The table lists distance to the site's neighbours and change in volume per atom for 11 point defects in crystals that contain carbon. All values were calculated with PET-MAD-S 1.6 in UPET.

| crystal | crystal structure | defect | mean distance to neighbours (Å) | change in volume (%) |
|---|---|---|---|---|
| Si5C | Imm2 | 20% B | 2.040 | 1.382 |
| TaC | P6_3mc | P-doped, cell of 32 atoms | 1.804 | -2.264 |
| Si2GeC | P3m1 | N-doped, cell of 48 atoms | 2.088 | 0.826 |
| HfWC | P3m1 | F-doped, cell of 27 atoms | 2.360 | 1.452 |
| Si3Ge4C | Pm | 12.5% Sb | 2.554 | 3.607 |
| SiC | R3m | 12.5% Se | 2.879 | 15.014 |
| Hf2Ta3C5 | R-3m | 6.67% N | 2.313 | -0.223 |
| MoSi4C5 | P3m1 | 5% N | 1.981 | -0.614 |
| Hf4CN3 | Pm-3m | 25% P | 2.435 | 3.135 |
| Ti3GeC2 | P6_3/mmc | 8.33% B | 2.189 | 0.707 |
| Ge5C | I-4m2 | Ga-doped, cell of 30 atoms | 2.485 | 3.742 |

The largest distance to the site's neighbours is that of SiC with 12.5% Se, at 2.879 Å. The smallest distance to the site's neighbours is that of P-doped TaC, at 1.804 Å. There is a tendency here. Crystals with a larger change in volume per atom usually have a larger distance to the site's neighbours. Compare Si5C with 20% B with Hf2Ta3C5 with 6.67% N. Si5C with 20% B has the larger change in volume per atom (1.382 % against -0.223 %), but its distance to the site's neighbours is smaller (2.040 Å against 2.313 Å).